This report covers 13 crystals of space group P-43m that contain nitrogen. Their band gaps were obtained from r2SCAN calculations carried out in GPAW and are given in the following table. The structures used here were relaxed beforehand with PBEsol. The mean atomic mass is included for reference. It is obtained from the formula and does not depend on the calculations.

```
crystal  band gap (eV)  mean atomic mass (u)
AlB3N4            4.17                  14.4
GaAl3N4           4.04                  25.8
Al3BN4            4.01                  18.5
Al3InN4           3.05                  31.5
Ga3AlN4           2.96                  36.5
AlIn3N4           0.86                  53.4
Ga4P3N            0.17                  48.2
Ga4PN3            0.16                  44.0
Al4AsN3           0.00                  28.1
Ga3SbN4           0.00                  48.4
Ga4As3N           0.00                  64.7
In4AsN3           0.00                  72.0
Ga4AsN3           0.00                  49.5
```

- The table shows a tendency for the band gap to decrease as the mean atomic mass increases, though not without exceptions.
- AlIn3N4 and Al4AsN3 form an exception: the higher mean atomic mass belongs to AlIn3N4 (53.4 u, compared with 28.1 u), whereas its band gap (0.86 eV) is larger than that of Al4AsN3 (0.00 eV).
- A distinction can be drawn between the 7 crystals that contain aluminium, with a mean band gap of 2.73 eV, and the rest, with 0.06 eV.